# Crystals that contain indium and their calculated Fermi velocity and density of states near the Fermi level

Listed here are 8 crystals that contain indium together with their Fermi velocity and density of states near the Fermi level, which were computed with PBE using GPAW. The geometries were taken from an earlier relaxation with LDA. The mean atomic mass needs no calculation of the crystal and is obtained from the formula alone.

| crystal | structure | mean Fermi velocity (×10⁵ m/s) | DOS within 0.2 eV of the Fermi level (states/eV per atom) | mean atomic mass (u) |
|---|---|---|---|---|
| InAuPd2 | Heusler | 9.256 | 0.368 | 131.16 |
| InCoTeSe | P3m1 | 4.593 | 0.391 | 95.08 |
| GaInTe2 | R-3m | 9.587 | 0.407 | 109.94 |
| In2SbP | Cm | 8.355 | 0.414 | 95.59 |
| InIrBi | half-Heusler | 6.932 | 0.458 | 172.01 |
| InCoCuAu | F-43m | 4.490 | 0.662 | 108.57 |
| InNiPt2 | C2/m | 4.093 | 0.723 | 140.92 |
| Ti2InAg | P4mm | 2.592 | 0.983 | 79.61 |

Among the entries, Ti2InAg has the highest density of states near the Fermi level at 0.983 states/eV per atom, while InAuPd2 has the lowest, at 0.368 states/eV per atom. In general, a higher density of states near the Fermi level goes along with a lower Fermi velocity in this set. In2SbP and InCoTeSe go against this: In2SbP has the higher density of states near the Fermi level of the two (0.414 states/eV per atom against 0.391 states/eV per atom), yet its Fermi velocity is higher (8.355 ×10⁵ m/s against 4.593 ×10⁵ m/s).